I ran vdW-DF-cx calculations in SIESTA 5.4.2 for 6 crystals that contain sulfur, and the table collects their effective electron mass and band gap. The crystal structures were relaxed with r2SCAN before these calculations. I took the mean atomic mass straight from the formula, not from the calculations.

```json
[
  {"crystal": "Ge7Te3Se3S (Cm)", "mean atomic mass (u)": 83, "electron mass (mₑ)": 0.17, "band gap (eV)": 0.39},
  {"crystal": "CsInMoS4 (F-43m)", "mean atomic mass (u)": 67, "electron mass (mₑ)": 0.88, "band gap (eV)": 1.02},
  {"crystal": "CsCuMoS4 (F-43m)", "mean atomic mass (u)": 60, "electron mass (mₑ)": 1.11, "band gap (eV)": 1.55},
  {"crystal": "CsAgMoS4 (F-43m)", "mean atomic mass (u)": 66, "electron mass (mₑ)": 1.43, "band gap (eV)": 1.79},
  {"crystal": "Sc2PbB2S7 (R32)", "mean atomic mass (u)": 45, "electron mass (mₑ)": 2.41, "band gap (eV)": 2.14},
  {"crystal": "CsLiMoS4 (F-43m)", "mean atomic mass (u)": 52, "electron mass (mₑ)": 3.13, "band gap (eV)": 1.53}
]
```

Band gap ranges from 0.39 eV for Ge7Te3Se3S up to 2.14 eV for Sc2PbB2S7. As a rule, the higher the mean atomic mass, the smaller the band gap, although the trend is not strict. One exception is CsAgMoS4: its mean atomic mass is higher than that of CsLiMoS4 (66 u against 52 u), yet its band gap is larger (1.79 eV against 1.53 eV).